### Band gap, mean nearest-neighbour distance and density of states near the Fermi level of crystals that contain oxygen

Below are band gap, mean nearest-neighbour distance and density of states near the Fermi level of 8 crystals that contain oxygen. None of the values is measured. They were computed in VASP 6.6.1 with SCAN. The formula determines the mean atomic mass. No calculation was involved.

\begin{tabular}{lrrrrr}
\hline
crystal & structure & band gap (eV) & mean nearest-neighbour distance (Å) & DOS within 0.2 eV of the Fermi level (states/eV per atom) & mean atomic mass (u) \\
\hline
Ba2CuO3 & Immm & 0.0 & 2.19 & 0.114 & 64 \\
AlWO4 & Cmmm & 0.0 & 1.89 & 0.145 & 46 \\
BaSrZrNbO6 & F-43m & 0.0 & 2.22 & 0.225 & 51 \\
Zr2Hf2O & P4/mmm & 0.0 & 2.42 & 0.664 & 111 \\
KLaTa2O6 & Fm-3m & 0.0 & 2.17 & 0.282 & 64 \\
BaSrTiNbO6 & F-43m & 0.0 & 2.17 & 0.216 & 46 \\
LaFeO3 & cubic perovskite & 0.0 & 2.10 & 0.295 & 49 \\
InHgO2 & P6\_3/mmc & 0.0 & 2.22 & 0.360 & 87 \\
\hline
\end{tabular}

For mean nearest-neighbour distance, Zr2Hf2O leads with 2.42 Å. AlWO4 comes last with 1.89 Å. Sorting by mean atomic mass roughly sorts by mean nearest-neighbour distance too. The crystals with a higher mean atomic mass mostly show a larger mean nearest-neighbour distance. Not every pair fits. For Ba2CuO3, the mean atomic mass is 64 u, higher than the 51 u of BaSrZrNbO6. Its mean nearest-neighbour distance of 2.19 Å is smaller than the 2.22 Å of BaSrZrNbO6.